## A table of mean nearest-neighbour distance, formation energy and net spin moment per atom for crystals that contain vanadium

For 9 crystals that contain vanadium, the mean nearest-neighbour distance, formation energy and net spin moment per atom were computed with PBE in the unnamed code, and the results appear in the table.

\begin{tabular}{lrrrr}
\hline
crystal & structure & mean nearest-neighbour distance (Å) & formation energy (eV/atom) & net moment per atom (μB) \\
\hline
TiVO4 & Pc & 1.845 & -2.66 & 0.2 \\
VO2 & I4/m & 1.847 & -2.31 & 0.3 \\
V2MnFeO7 & C2 & 1.798 & -1.97 & 0.8 \\
GdV2BiO8 & I-4m2 & 1.836 & -2.50 & 0.6 \\
GdErV2O8 & I-4m2 & 1.823 & -2.94 & 0.8 \\
CaMgV2P4 & P4/mmm & 2.568 & -0.35 & 0.2 \\
Ba2VBiO6 & P4/mmm & 2.179 & -2.17 & 0.1 \\
V5Mn5Si6 & P31m & 2.385 & -0.44 & 0.4 \\
Ca4VPS8 & C2/m & 2.480 & -1.20 & 0.0 \\
\hline
\end{tabular}

Where the net spin moment per atom was larger, the mean nearest-neighbour distance was usually smaller. Not every pair followed this tendency. V5Mn5Si6 had the larger net spin moment per atom (0.4 μB against 0.2 μB for TiVO4), yet its mean nearest-neighbour distance was larger: 2.385 Å against 1.845 Å. The largest mean nearest-neighbour distance belonged to CaMgV2P4 (2.568 Å), the smallest to V2MnFeO7 (1.798 Å).